# A comparison of outward shift of the neighbours, defect formation energy and maximum shift of a host atom in point defects in crystals that contain arsenic

The table below lists the outward shift of the neighbours, defect formation energy and maximum shift of a host atom of 12 point defects in crystals that contain arsenic. All values were calculated with r2SCAN in VASP.

```
crystal      crystal structure                                                     defect  mean outward shift of neighbours (Å)  defect formation energy (eV)  max. shift of a host atom (Å)
AlInAs2                 Pmn2_1                        Al-on-In antisite, cell of 32 atoms                                 -0.14                          -0.4                           0.15
Al5InAs5P                   Cm          In-on-Al antisite (site 3 of 5), cell of 36 atoms                                  0.14                           0.6                           0.15
Si3As4                   P-43m                        As-on-Si antisite, cell of 28 atoms                                  0.14                           0.8                           0.15
Ga5Sb2As3                   Cm          Ga-on-Sb antisite (site 2 of 2), cell of 30 atoms                                 -0.16                           1.4                           0.18
Ga2In2SbAs3                 Pm         As-on-Ga antisite (next to 4 As), cell of 32 atoms                                  0.13                           1.9                           0.18
Ga4In2As3P3                 Cm         As-on-In antisite (next to 4 As), cell of 24 atoms                                 -0.01                           1.9                           0.11
AlBAs2              I2_12_12_1           B-on-As antisite (site 1 of 3), cell of 32 atoms                                 -0.23                           2.6                           0.38
AlGaIn2AsP3               Amm2  P vacancy (next to 1 Al, 1 Ga and 2 In), cell of 31 atoms                                 -0.14                           3.2                           0.58
Ga5InAs6                    Cm                 Ga vacancy (site 4 of 5), cell of 23 atoms                                 -0.16                           3.5                           0.24
Nb4AsP3                   Pmm2                  P vacancy (site 3 of 3), cell of 31 atoms                                  0.02                           4.4                           0.06
Al2GaAs3                    Cm                 As vacancy (site 1 of 6), cell of 35 atoms                                 -0.22                           4.4                           0.37
Al3BAs2P2                 P3m1                 P vacancy (next to 4 Al), cell of 31 atoms                                 -0.15                           4.4                           0.24
```

Among these crystals, the maximum shift of a host atom is largest for the P vacancy in AlGaIn2AsP3 (0.58 Å) and smallest for the P vacancy in Nb4AsP3 (0.06 Å). In most cases, a crystal with a larger maximum shift of a host atom has a smaller outward shift of the neighbours. An exception is the P vacancy in AlGaIn2AsP3: its maximum shift of a host atom is larger than that of the Ga-on-Sb antisite in Ga5Sb2As3 (0.58 Å against 0.18 Å), yet its outward shift of the neighbours is larger (-0.14 Å against -0.16 Å). The mean maximum shift of a host atom is 0.31 Å for the 6 crystals that contain aluminium and 0.15 Å for the others.

All defects considered here are neutral. Their energies refer to atoms exchanged with the pure elements.